### Calculated density, formation energy and Fermi velocity for crystals that contain niobium

This table gathers the density, formation energy and Fermi velocity of 8 crystals that contain niobium, all computed at the r2SCAN+rVV10 level with VASP 6.6.1.

| crystal | structure | density (g/cm³) | formation energy (eV/atom) | mean Fermi velocity (×10⁵ m/s) |
|---|---|---|---|---|
| NbVMo2 | P4/mmm | 8.96 | −0.0713 | 6.83 |
| Nb2Ag | Fmmm | 9.19 | 0.0889 | 4.62 |
| Nb3Pd | Cmmm | 9.29 | −0.1699 | 4.79 |
| NbCo2Ni | P4/mmm | 9.39 | −0.0901 | 3.61 |
| TiNbRu2 | Heusler | 9.41 | −0.5056 | 3.45 |
| NbAg | R-3m | 9.59 | 0.3153 | 5.88 |
| HfNbC2 | P4/mmm | 10.44 | −0.9563 | 7.59 |
| Nb3Au | Cmmm | 11.09 | −0.1122 | 4.61 |

Within this set, Fermi velocity and formation energy vary without an evident link. The highest Fermi velocity in the table belongs to HfNbC2 (7.59 ×10⁵ m/s), the lowest to TiNbRu2 (3.45 ×10⁵ m/s).